For 10 point defects in crystals that contain selenium, the table shows substitution energy and change in volume per atom. These are results of PBE+D3(BJ) calculations run in VASP 6.6.1.

```
crystal     crystal structure                      defect  substitution energy (eV)  change in volume (%)
TaWSe4                  P-6m2  Sb-doped, cell of 24 atoms                       2.0                   0.2
ZrTeSe                  P-6m2  As-doped, cell of 24 atoms                       1.4                   2.3
Ga2In2Se3S               P3m1  Ge-doped, cell of 32 atoms                       1.4                   0.6
WMoSe3S                  P3m1   P-doped, cell of 24 atoms                       1.1                  -1.4
TaWSe2S2                 P3m1   I-doped, cell of 24 atoms                       1.0                   0.1
Pt2SnSe6                P-3m1   P-doped, cell of 36 atoms                       0.4                  -0.7
Sb4Te5Se                 R-3m  Zn-doped, cell of 30 atoms                       0.2                  -1.7
W3MoTe2Se6               P3m1  Cl-doped, cell of 48 atoms                       0.0                  -0.7
NbWTe2Se2               P-6m2  Ta-doped, cell of 24 atoms                      -0.6                   1.1
HfTiSe4                 P-3m1  Zr-doped, cell of 24 atoms                      -0.7                   2.3
```

Of the crystals listed, Sb-doped TaWSe4 has the highest substitution energy (2.0 eV). The lowest belongs to Zr-doped HfTiSe4 (-0.7 eV). There is no clear relation between the change in volume per atom and the substitution energy in this table. Taking the 3 crystals that contain sulfur, the substitution energy averages 1.2 eV, against 0.4 eV for the remainder.

Defect energies here are for neutral defects, with atoms exchanged with the pure elements.